For 8 point defects in crystals that contain nitrogen, we calculated the maximum atomic spin moment, defect formation energy, maximum shift of a host atom and outward shift of the neighbours with LDA in Quantum ESPRESSO 7.5, and the results are collected in the table below.

```
crystal	crystal structure	defect	max. spin moment of an atom (μB)	defect formation energy (eV)	max. shift of a host atom (Å)	mean outward shift of neighbours (Å)
AlBN2	P-4m2	N vacancy, −1.2% biaxial strain in the (001) plane, cell of 63 atoms	0.06	4.724	0.26	0.018
Ga3AlN4	Cmm2	Al vacancy, +1% biaxial strain in the (110) plane, cell of 31 atoms	0.44	9.809	0.26	0.239
GaAl3N4	P3m1	Al vacancy (site 3 of 3), cell of 31 atoms	0.26	9.761	0.24	0.222
GaN	zinc blende	Ga vacancy, cell of 31 atoms	0.43	6.402	0.18	0.176
Y2Sc3N5	R-3m	Y vacancy, cell of 29 atoms	0.10	9.075	0.17	0.171
Ge2SiN4	Pm	Ge vacancy (site 3 of 4), cell of 27 atoms	0.66	9.766	0.17	-0.037
Si3N4	P6_3/m	N vacancy (site 1 of 2), cell of 27 atoms	0.05	3.736	0.09	-0.091
CrN	rock salt	N vacancy, cell of 31 atoms	1.60	-0.207	0.08	-0.070
```

Among the crystals listed, the largest maximum atomic spin moment is found for the N vacancy in CrN, at 1.60 μB, while the N vacancy in Si3N4 has the smallest, at 0.05 μB. No clear relation between maximum atomic spin moment and defect formation energy is apparent in this table.

The defects are neutral, and their energies refer to atoms exchanged with the pure elements.